**Table of effective hole mass and effective electron mass for crystals that contain aluminium**

The effective hole mass and effective electron mass given here for 13 crystals that contain aluminium are calculated values, obtained with PBEsol in GPAW. Before the present calculations, all structures had been relaxed using PBE.

| crystal | hole mass (mₑ) | electron mass (mₑ) |
|---|---|---|
| ScAl2BiO6 (R3) | 1.597 | 0.622 |
| ScAl2GaO6 (R3) | 1.681 | 0.426 |
| AlGaBN3 (P3m1) | 0.646 | 0.362 |
| Al3As2P (P3m1) | 0.283 | 0.321 |
| AlN (wurtzite) | 0.646 | 0.292 |
| Al5GaN6 (P31m) | 0.623 | 0.281 |
| GaAlN2 (Cm) | 0.508 | 0.227 |
| Al4Ga3InAs2P6 (Cm) | 0.235 | 0.202 |
| Al4Sb3As (P-43m) | 0.160 | 0.168 |
| Al4SbAs2P (P3m1) | 0.261 | 0.159 |
| Al2Ga3InP6 (Cm) | 0.239 | 0.122 |
| GaAlAs2 (P-4m2) | 0.129 | 0.059 |
| AlIn2AsP2 (P3m1) | 0.108 | 0.048 |

- The largest effective hole mass in the table is found for ScAl2GaO6 (1.681 mₑ), the smallest for AlIn2AsP2 (0.108 mₑ).
- In most cases, the effective electron mass is larger where the effective hole mass is larger.
- An exception is formed by Al5GaN6 and Al3As2P: Al5GaN6 has the larger effective hole mass (0.623 mₑ against 0.283 mₑ), yet its effective electron mass is smaller (0.281 mₑ against 0.321 mₑ).
- A mean effective hole mass of 0.196 mₑ is found for the 6 crystals that contain arsenic. The others average 0.849 mₑ.